### A survey of crystals of two elements: computed density, mean nearest-neighbour distance and formation energy

The following table reports calculated values of the density, mean nearest-neighbour distance and formation energy for 14 crystals of two elements, obtained at the PET-OMat-S level in UPET.

| crystal | structure | density (g/cm³) | mean nearest-neighbour distance (Å) | formation energy (eV/atom) |
|---|---|---|---|---|
| RhRu2 | Cmcm | 12.19 | 2.66 | 0.0019 |
| FeCo2 | P-3m1 | 8.61 | 2.48 | 0.0418 |
| Ge2Pb | P-6m2 | 6.47 | 2.60 | 0.2155 |
| Ir2W | cubic Laves | 20.05 | 2.70 | 0.2851 |
| MgTi | WC type | 3.14 | 2.91 | 0.2054 |
| VN | zinc blende | 4.91 | 1.93 | -0.8887 |
| FePd | P-3m1 | 9.71 | 2.60 | 0.0152 |
| LiN3 | C2/m | 1.83 | 1.43 | -0.2347 |
| In2Pd3 | R-3m | 10.19 | 2.74 | -0.3731 |
| Ni3Pt5 | Cmm2 | 17.06 | 2.62 | -0.0525 |
| Co3Ag | Cu3Au type | 9.38 | 2.61 | 0.3487 |
| BaAu2 | P6/mmm | 10.01 | 3.05 | -0.7553 |
| Co3N | P6_322 | 8.21 | 1.87 | 0.0515 |
| CrC2 | P6_422 | 5.84 | 1.89 | 1.1088 |

No consistent connection between the formation energy and the mean nearest-neighbour distance emerges from these data. At one end of the range of formation energies stands CrC2 with 1.1088 eV/atom, at the other VN with -0.8887 eV/atom. Averaged over the 3 crystals that contain nitrogen, the formation energy is -0.3573 eV/atom, while the other crystals average 0.0947 eV/atom.